**Films that contain tungsten: work function and density of states near the Fermi level**

Here we compare 8 films that contain tungsten. For each one the table gives the work function and density of states near the Fermi level. The values come from PBE calculations in CP2K 2026.2.

| crystal | crystal structure | film | work function (eV) | DOS within 0.2 eV of the Fermi level (states/eV per atom) |
|---|---|---|---|---|
| W2Si2GeC(010) | – | 8 Å, C at the surface | 4.8 | 0.54 |
| VWN2(11-20) | P-6m2 | 8.5 Å | 4.5 | 0.42 |
| NbW(001) | Cmme | 9.2 Å | 4.5 | 0.72 |
| WGe2(001) | I4/mmm | 4.1 Å | 4.4 | 1.20 |
| TiWO4(100) | I-4m2 | 5.9 Å | 4.3 | 0.54 |
| WMoN2(11-20) | P3m1 | 8.8 Å | 4.2 | 0.57 |
| VW(100) | Cmmm | 6.2 Å | 3.9 | 1.90 |
| Ta5WC6(010) | Cmmm | 6.7 Å | 3.6 | 0.42 |

The work function of W2Si2GeC(010) is 4.8 eV. This is the largest value here. The smallest value belongs to Ta5WC6(010), at 3.6 eV. In this table the work function and the density of states near the Fermi level show no clear relation.